The following table collects calculated Fermi velocity, density of states near the Fermi level and volume per atom for 11 crystals of space group Fmmm. We obtain them with PBEsol in Quantum ESPRESSO.

| crystal | mean Fermi velocity (×10⁵ m/s) | DOS within 0.2 eV of the Fermi level (states/eV per atom) | volume per atom (Å³) |
|---|---|---|---|
| NaSn2 | 9.34 | 0.433 | 26.992 |
| TaMo2 | 7.81 | 0.506 | 16.013 |
| ReMo2 | 6.54 | 0.877 | 15.052 |
| Ta2W | 5.64 | 0.918 | 16.863 |
| Nb2F | 5.22 | 0.571 | 15.531 |
| AgW2 | 5.18 | 0.699 | 15.997 |
| Ta2F | 5.09 | 0.594 | 15.659 |
| TiW2 | 4.62 | 0.978 | 15.685 |
| CoRu2 | 3.46 | 1.570 | 12.891 |
| CrFe2 | 3.37 | 1.005 | 10.913 |
| Mn2Cr | 2.70 | 1.571 | 10.721 |

Of all entries, NaSn2 has the largest volume per atom, at 26.992 Å³, and Mn2Cr the smallest volume per atom, at 10.721 Å³. In most cases, a crystal with a larger volume per atom also shows a higher Fermi velocity. AgW2 runs against this tendency: its volume per atom is larger than that of ReMo2 (15.997 Å³ against 15.052 Å³), yet its Fermi velocity is lower (5.18 ×10⁵ m/s against 6.54 ×10⁵ m/s).